# Calculated minimum direct gap and surface energy of films that contain oxygen

We report the minimum direct gap and surface energy of 6 films that contain oxygen, calculated at the PBE+D4 level with CP2K 2026.2.

```
crystal       crystal structure    film  minimum direct gap (eV)  surface energy (J/m²)
Al2O3(0001)                R-3c   6.5 Å                     5.28                  1.958
MgO(11-20)             P6_3/mmc   5.2 Å                     2.88                  1.328
Bi2TeO2(101)             I4/mmm   3.8 Å                     1.15                  0.658
Bi2SeO2(101)             I4/mmm   3.7 Å                     1.95                  0.610
KBrO3(11-20)                R3m  11.8 Å                     3.71                  0.234
CaSO4(110)                F-43m   6.0 Å                     5.01                  0.211
```

For the crystals listed, knowledge of the surface energy gives little indication of the minimum direct gap.